Listed here are 11 crystals that contain niobium and their minimum optical phonon frequency and density, each value calculated by Quantum ESPRESSO with PBE.

| crystal | min. optical phonon at Γ (cm⁻¹) | density (g/cm³) |
|---|---|---|
| NbCo2Ir (P4/mmm) | 144 | 12.78 |
| TaNbBi2 (Imm2) | 74 | 12.35 |
| HfNbC2 (P4/mmm) | 186 | 10.33 |
| NbRuSb (half-Heusler) | 180 | 8.85 |
| TaNbP2 (Imm2) | 157 | 8.74 |
| Nb3CN2 (P-6m2) | 154 | 7.93 |
| CsNbO3 (P4mm) | 80 | 4.90 |
| NbSi3N4 (Pm-3m) | -337 | 4.79 |
| Li2TaNbO6 (Amm2) | 74 | 4.45 |
| LiNbS2 (P6_3/mmc) | 57 | 4.28 |
| CsNbF6 (R-3) | 29 | 3.45 |

Crystals with a higher minimum optical phonon frequency mostly have a higher density, with some exceptions. Nb3CN2 and TaNbBi2 go against this: Nb3CN2 has the higher minimum optical phonon frequency (154 cm⁻¹ against 74 cm⁻¹) but the lower density (7.93 g/cm³ against 12.35 g/cm³). The same holds for NbRuSb and NbCo2Ir, with 180 cm⁻¹ and 144 cm⁻¹ for minimum optical phonon frequency, and 8.85 g/cm³ and 12.78 g/cm³ for density. So NbRuSb combines the higher minimum optical phonon frequency with the lower density. Density is highest for NbCo2Ir (12.78 g/cm³) and lowest for CsNbF6 (3.45 g/cm³). Densities from PBE are usually slightly too low, because its volumes are slightly larger than measured. Where the table lists a negative frequency, the mode is imaginary, and the structure is not stable in this form.